### Results for crystals that contain arsenic: volume per atom and formation energy

In this table you will find 16 crystals that contain arsenic. I computed their volume per atom and formation energy with PBE, running VASP.

```
crystal      structure  volume per atom (Å³)  formation energy (eV/atom)
Be3InAs2P        P-6m2                17.348                     -0.0251
AlCuSnAs2         Pmmm                23.684                      0.1926
AlGa2AsN4           Pm                12.317                     -0.2611
ScAlAs2           P3m1                26.244                     -0.6250
Y2GaIn2As         Amm2                23.587                     -0.6187
Mg3BiAs           Cmme                27.318                     -0.2785
In8Sb3As5           Pm                32.154                     -0.1752
Ga2BAsN4            Pm                10.624                     -0.0190
CdPt5As         P4/mmm                16.800                     -0.2350
Al3As2P           P3m1                22.610                     -0.5269
MgGeAsN           P3m1                18.587                     -0.3231
Cu3AsP2Cl2        Fmm2                20.659                     -0.0957
Ga3InSb3As        P3m1                30.026                     -0.1375
Al2In3As3N2         Cm                20.425                     -0.2307
Al5SbAs2P2         R3m                23.649                     -0.4336
AlIn3As2P2          Pm                26.378                     -0.2840
```

At one end of the range in formation energy stands AlCuSnAs2 with 0.1926 eV/atom, at the other ScAlAs2 with -0.6250 eV/atom. A plot of formation energy against volume per atom for these crystals would show no clear trend. For AlCuSnAs2 and Al5SbAs2P2 the volume per atom is nearly the same, 23.684 Å³ and 23.649 Å³, whereas the formation energy is clearly different, 0.1926 eV/atom and -0.4336 eV/atom.